**Calculated bulk modulus, longitudinal speed of sound and transverse speed of sound of crystals that contain tungsten**

This memo covers 17 crystals that contain tungsten. Their bulk modulus, longitudinal speed of sound and transverse speed of sound were calculated with VASP using PBEsol, and the results are tabulated below.

```
crystal   structure  bulk modulus (GPa)  longitudinal speed of sound (km/s)  transverse speed of sound (km/s)
Ir3Ru3W2      P-6m2               370.6                                 6.0                              3.50
TiWN2          Pmm2               352.2                                 7.9                              4.84
RuW            Pmma               328.3                                 5.4                              2.51
TaW2B6         R-3m               323.5                                 6.4                              3.44
Ni2W           Cmcm               281.0                                 5.5                              2.75
W3SnO8         Immm               234.9                                 6.1                              3.09
WTeO6        P4/mmm               219.5                                 8.0                              4.63
Nb3Al2W3        R32               216.1                                 5.5                              2.95
NbWSi4       P4/mmm               207.3                                 7.5                              4.68
WSO2         P4/mmm               180.7                                 7.1                              3.91
WS2O         P4/mmm               136.8                                 6.4                              3.43
Al5W         P6_322               133.3                                 6.8                              4.21
TiAl6W       P4/mmm               132.2                                 7.0                              4.24
BaW2O6        P-31m                92.9                                 4.1                              1.74
ZnWS4          P2/c                27.3                                 3.1                              1.80
ZrW2O8         C2/m                27.2                                 3.3                              2.08
Cs2WCl6       Fm-3m                12.4                                 2.2                              1.23
```

There is a general tendency for the longitudinal speed of sound to be higher where the transverse speed of sound is higher. This does not hold for every pair. Ir3Ru3W2 has the higher transverse speed of sound (3.50 km/s against 3.43 km/s for WS2O), yet its longitudinal speed of sound is lower: 6.0 km/s against 6.4 km/s. Of the crystals listed, WTeO6 has the highest longitudinal speed of sound (8.0 km/s) and Cs2WCl6 the lowest (2.2 km/s).